Calculated distance to the site's neighbours, substitution energy and change in volume per atom for selenium-doped crystals

Below are 10 selenium-doped crystals. For each one, the table shows the distance to the site's neighbours, substitution energy and change in volume per atom that come out of our PET-OMat-S calculations in UPET 0.3.1.

| crystal | crystal structure | defect | mean distance to neighbours (Å) | substitution energy (eV) | change in volume (%) |
|---|---|---|---|---|---|
| Ga3SbAs2 | P3m1 | Se-doped, cell of 24 atoms | 2.616 | -0.7 | -0.9 |
| AlInSbAs | R3m | Se-doped, cell of 28 atoms | 2.752 | -0.1 | 1.1 |
| AgP2 | P2_1/c | Se-doped, cell of 24 atoms | 2.681 | 0.5 | 2.3 |
| AlIn2Sb2As | P3m1 | Se-doped, cell of 24 atoms | 2.749 | -0.8 | -1.1 |
| AlIn2AsP2 | P3m1 | Se-doped, cell of 24 atoms | 2.696 | -0.1 | 1.9 |
| GaAlAs2 | R3m | Se-doped, cell of 28 atoms | 2.592 | -0.2 | 0.7 |
| GaIn3P4 | Amm2 | Se-doped, +2.25% biaxial strain in the (001) plane, cell of 32 atoms | 2.724 | -0.4 | 0.8 |
| Ga2InAsP2 | P3m1 | Se-doped, cell of 24 atoms | 2.667 | -0.1 | 2.2 |
| Ga2SbAs | P-4m2 | Se-doped, cell of 32 atoms | 2.626 | -0.6 | -0.6 |
| Mg2PCl | R3m | Se-doped, +1.2% biaxial strain in the (0001) plane, cell of 28 atoms | 2.618 | 0.7 | 2.6 |

We find no clear link between distance to the site's neighbours and substitution energy across this table.

All defects here carry no charge. Their energies refer to atoms exchanged with the pure elements.